### Results for crystals that contain gallium: effective hole mass, band gap and effective electron mass

This table holds calculated effective hole mass, band gap and effective electron mass for 12 crystals that contain gallium. The calculations used r2SCAN and were run in VASP. The crystal structures used here had been relaxed beforehand with PBEsol. The mean atomic mass column is derived from the formulas, not from the calculations.

| crystal | structure | mean atomic mass (u) | hole mass (mₑ) | band gap (eV) | electron mass (mₑ) |
|---|---|---|---|---|---|
| AlGaIn2O6 | P-6m2 | 42.23 | 1.89 | 2.5 | 0.261 |
| Zn3AlGaO6 | R3m | 35.35 | 1.19 | 1.9 | 0.261 |
| Sc2GaBN4 | Pm | 28.31 | 1.10 | 2.2 | 0.826 |
| Al3GaS6 | R3 | 34.30 | 0.69 | 2.3 | 0.583 |
| GaAlN2 | C2/m | 31.18 | 0.64 | 2.5 | 0.331 |
| Sc3Ga2InN6 | P2/m | 39.43 | 0.60 | 1.7 | 0.345 |
| Ga2S3 | R-3c | 47.13 | 0.58 | 1.2 | 0.107 |
| AlGaInP3 | P3m1 | 50.74 | 0.28 | 1.6 | 0.157 |
| GaBP2 | P-4m2 | 35.62 | 0.24 | 0.6 | 0.254 |
| ScGaAsN | P3m1 | 50.90 | 0.23 | 0.8 | 0.669 |
| Ga3In2As3P2 | Imm2 | 72.55 | 0.13 | 0.8 | 0.062 |
| AlGa3Sb4 | R3m | 90.40 | 0.09 | 0.6 | 0.043 |

Of the crystals in the table, AlGaIn2O6 has the largest effective hole mass, at 1.89 mₑ, and AlGa3Sb4 has the smallest effective hole mass, at 0.09 mₑ. Crystals with a larger effective hole mass mostly have a larger band gap as well. An exception to this is Zn3AlGaO6. Its effective hole mass (1.19 mₑ) is larger than that of GaAlN2 (0.64 mₑ), yet its band gap (1.9 eV) is smaller than the 2.5 eV of GaAlN2. Another exception concerns GaBP2 and Ga3In2As3P2: GaBP2 has the larger effective hole mass (0.24 mₑ against 0.13 mₑ), yet its band gap of 0.6 eV is smaller than the 0.8 eV of Ga3In2As3P2. The 3 crystals that contain phosphorus have a mean effective hole mass of 0.22 mₑ, the others a mean of 0.78 mₑ.